## Crystals of three elements: density, maximum zone-centre phonon frequency without LO shift and minimum optical phonon frequency

The table below lists the density, maximum zone-centre phonon frequency without LO shift and minimum optical phonon frequency of 7 crystals of three elements. All values were calculated with PBEsol in VASP 6.6.1.

| crystal | structure | density (g/cm³) | max. phonon at Γ, no LO shift (cm⁻¹) | min. optical phonon at Γ (cm⁻¹) |
|---|---|---|---|---|
| CdSn3O4 | Pm-3m | 7.3 | 178.1 | -319.97 |
| Zn3Cd2Te5 | R3m | 5.8 | 192.9 | 22.90 |
| Si2Ge3Sn3 | Pmm2 | 5.0 | 348.1 | 39.64 |
| Ga2In3Sb5 | C2 | 5.7 | 202.5 | 51.23 |
| Cd2HgF6 | P-3m1 | 7.4 | 348.4 | 59.58 |
| CoAuSb4 | P2/m | 9.1 | 268.2 | 76.15 |
| YSc4N5 | R-3m | 4.8 | 623.7 | 115.85 |

YSc4N5 had the highest minimum optical phonon frequency of all the crystals, 115.85 cm⁻¹, whereas the minimum optical phonon frequency of CdSn3O4 was the lowest, -319.97 cm⁻¹. When the crystals were compared, those with a higher minimum optical phonon frequency mostly also had a higher maximum zone-centre phonon frequency without LO shift. An exception to this was Ga2In3Sb5: its minimum optical phonon frequency (51.23 cm⁻¹) was higher than that of Si2Ge3Sn3 (39.64 cm⁻¹), but its maximum zone-centre phonon frequency without LO shift (202.5 cm⁻¹) was lower than that of Si2Ge3Sn3 (348.1 cm⁻¹). The mean minimum optical phonon frequency was -79.16 cm⁻¹ for the 3 crystals that contain cadmium and 70.72 cm⁻¹ for the remaining ones. The phonon table used negative numbers for imaginary frequencies. Any structure with such a frequency was therefore not stable in this form.